The distance to the site's neighbours and maximum gap near the Fermi level of point defects in crystals that contain indium

What follows is a table of 18 point defects in crystals that contain indium, each given with its distance to the site's neighbours and maximum gap near the Fermi level. None of these figures was measured: they come from calculations with PBEsol, carried out in the unnamed code.

\begin{tabular}{lrrrr}
\hline
crystal & crystal structure & defect & mean distance to neighbours (Å) & max. gap near the Fermi level (eV) \\
\hline
GaInS2 & – & 25\% Ge, sheet & 2.5143 & 0.9 \\
AlGa2In2P5 & Cm & Mg-doped, cell of 30 atoms & 2.4948 & 1.4 \\
Ga2InN3 & Cm & Al-doped, cell of 24 atoms & 1.9270 & 1.0 \\
Sc2Al2InN5 & R3m & Pb-doped, cell of 40 atoms & 2.3155 & 0.5 \\
AlGaInP3 & C2 & Sn-doped, cell of 36 atoms & 2.5382 & 1.3 \\
InSe & – & Cd-doped, sheet, cell of 32 atoms & 2.7038 & 1.6 \\
AlIn3Se4 & – & Zn-doped, sheet, cell of 24 atoms & 2.5080 & 1.6 \\
InGaZnO4 & R3m & Sb-doped, cell of 28 atoms & 2.2732 & 0.7 \\
NaInRe2O8 & I-4 & N-doped, cell of 24 atoms & 1.7377 & 0.6 \\
GaInAsP & Cm & 25\% Hf & 2.5522 & 0.9 \\
Sc2GaInO6 & R3 & Cd-doped, cell of 40 atoms & 2.2245 & 2.8 \\
AlInP2 & P3m1 & Ga-doped, cell of 36 atoms & 2.4015 & 1.3 \\
InBO3 & R-3c & Cl-doped, cell of 40 atoms & 1.8432 & 2.4 \\
Sc3Ga2InN6 & Cm & C-doped, cell of 24 atoms & 2.2281 & 1.0 \\
Al5In3N8 & Pm & Ti-doped, cell of 32 atoms & 1.9616 & 1.6 \\
GaInS3 & R3c & Si-doped, cell of 40 atoms & 2.3993 & 0.3 \\
AlIn4As2P3 & R3m & 11.1\% C & 2.1122 & 0.3 \\
ScInS2 & P6\_3/mmc & Sb-doped, cell of 32 atoms & 2.9468 & 0.4 \\
\hline
\end{tabular}

Those 3 crystals that contain sulfur average 0.5 eV in maximum gap near the Fermi level, while the remaining ones average 1.3 eV. Within this set, maximum gap near the Fermi level and distance to the site's neighbours vary without an evident link.